# Computed maximum atomic spin moments for a set of crystals that contain fluorine

The following table gives 17 crystals that contain fluorine together with their maximum atomic spin moments, as obtained from PBEsol calculations run in VASP. The mean atomic mass was not obtained from the calculations but simply worked out from each formula.

```
crystal            max. spin moment of an atom (μB)  mean atomic mass (u)
CuF2 (rutile)                                 0.546                    34
Rb2HgRuF6 (Fm-3m)                             1.552                    59
ZnCd2NiF8 (Immm)                              1.673                    42
BaNaVF6 (P312)                                1.836                    36
CsNaMnF6 (F-43m)                              2.696                    36
Rb2MnF6 (Fm-3m)                               2.699                    38
CaLiCrF6 (P-31c)                              2.795                    24
NaLiCr2F8 (Immm)                              2.807                    24
CaMnAsF (P4/nmm)                              3.137                    47
CrAgF3 (I4/mcm)                               3.490                    43
SrMnSbF (P4/nmm)                              3.512                    71
KCr2TlF6 (Fm-3m)                              3.686                    46
Rb2MnHgF6 (Fm-3m)                             4.173                    54
MnHgF4 (P-43m)                                4.318                    55
MnCrF4 (Cmmm)                                 4.483                    30
Mn3NiF8 (P-42m)                               4.517                    31
SmCoPF (P4/nmm)                               5.395                    65
```

SmCoPF stands out with the largest maximum atomic spin moment in the table (5.395 μB), while the smallest maximum atomic spin moment belongs to CuF2 (0.546 μB). There is no obvious tendency connecting mean atomic mass and maximum atomic spin moment in this table, so one cannot be used to guess the other.

It should be kept in mind that these calculations cannot show whether each crystal can be made. Some exist only on paper.